All entries are calculated values: the maximum shift of a host atom, defect formation energy, density of states near the Fermi level and outward shift of the neighbours of 6 point defects in crystals that contain indium, computed with r2SCAN+D3(BJ)-ATM using the unnamed plane-wave code.

```
crystal    crystal structure                                                       defect  max. shift of a host atom (Å)  defect formation energy (eV)  DOS within 0.4 eV of the Fermi level (states/eV per atom)  mean outward shift of neighbours (Å)
Y3Sc2InP6               P3m1                    Y vacancy (site 3 of 3), cell of 47 atoms                           0.08                          6.81                                                       0.26                                  0.04
Zr3InN2             P6_3/mmc                   Zr vacancy (3-fold site), cell of 35 atoms                           0.12                          2.69                                                       0.39                                  0.08
InAg6Sn                 Pmm2                   Ag vacancy (site 4 of 4), cell of 31 atoms                           0.13                          0.70                                                       0.29                                 -0.03
Nb15In                 Pm-3m                   Nb vacancy (site 2 of 4), cell of 31 atoms                           0.14                          2.70                                                       1.03                                 -0.12
In5CuSe8               F-43m  Cu-on-Se antisite (next to 1 Cu and 3 In), cell of 28 atoms                           0.32                          3.41                                                       0.19                                  0.01
In8As5N3               I-4m2                   As vacancy (site 1 of 2), cell of 31 atoms                           0.50                          1.53                                                       0.16                                 -0.12
```

Among these crystals, the As vacancy in In8As5N3 has the largest maximum shift of a host atom (0.50 Å) and the Y vacancy in Y3Sc2InP6 the smallest maximum shift of a host atom (0.08 Å). A larger maximum shift of a host atom is, for most entries, accompanied by a smaller outward shift of the neighbours. The trend does not hold for the Zr vacancy in Zr3InN2 and the Y vacancy in Y3Sc2InP6. Although the maximum shift of a host atom of the Zr vacancy in Zr3InN2, 0.12 Å, is larger than that of the Y vacancy in Y3Sc2InP6, 0.08 Å, the outward shift of the neighbours of the Zr vacancy in Zr3InN2 (0.08 Å) is larger than that of the Y vacancy in Y3Sc2InP6 (0.04 Å). Only neutral defects are treated, and their energies assume that atoms are exchanged with the pure elements.